### Calculated basal-plane product of resistivity and mean free path, Drude plasma energy and basal-plane phonon-limited resistivity at 300 K for crystals of three elements

Listed are 14 crystals of three elements. For each, basal-plane product of resistivity and mean free path, Drude plasma energy and basal-plane phonon-limited resistivity at 300 K were calculated with PBEsol, using the unnamed plane-wave code.

```
crystal            basal-plane product of resistivity and mean free path (×10⁻¹⁶ Ω m²)  Drude plasma energy (eV)  basal-plane phonon-limited resistivity at 300 K (μΩ cm)
HfTiSi2 (P4/mmm)                                                                  37.1                       2.3                                                    56.90
TiRuGe (P4/nmm)                                                                   19.2                       3.3                                                    32.82
LuCu2Si2 (I4/mmm)                                                                 17.3                       4.9                                                     9.15
LaRuSi (P4/nmm)                                                                   17.1                       3.6                                                    50.14
Zr2PdSb3 (P-4m2)                                                                  14.6                       3.8                                                    28.13
MgNbPt2 (P4/mmm)                                                                  12.7                       5.5                                                    10.03
Nb2AlC (R-3m)                                                                     12.3                       4.5                                                    27.33
CaCuO2 (P4/mmm)                                                                   12.3                       4.4                                                     4.27
Ta2MoN3 (P-6)                                                                     11.6                       4.2                                                    38.32
W2SiB (P-6m2)                                                                     11.3                       4.8                                                    47.62
CuAgSn (R-3m)                                                                     10.3                       6.5                                                     7.05
Ta2CuW (P4/mmm)                                                                    9.2                       5.0                                                    29.81
Ti3Ru2W (P4/mmm)                                                                   7.8                       5.8                                                     8.99
TaVW2 (P4/mmm)                                                                     6.2                       7.8                                                     6.40
```

A higher basal-plane phonon-limited resistivity at 300 K mostly goes with a lower Drude plasma energy. MgNbPt2 departs from the tendency relative to CaCuO2: basal-plane phonon-limited resistivity at 300 K 10.03 μΩ cm against 4.27 μΩ cm, Drude plasma energy 5.5 eV against 4.4 eV. Its Drude plasma energy is thus higher although its basal-plane phonon-limited resistivity at 300 K is higher. Of all entries, HfTiSi2 has the highest basal-plane phonon-limited resistivity at 300 K, at 56.90 μΩ cm, and CaCuO2 the lowest, at 4.27 μΩ cm. For the 4 entries that contain silicon, the mean basal-plane phonon-limited resistivity at 300 K is 40.95 μΩ cm. It is 19.32 μΩ cm for all other entries.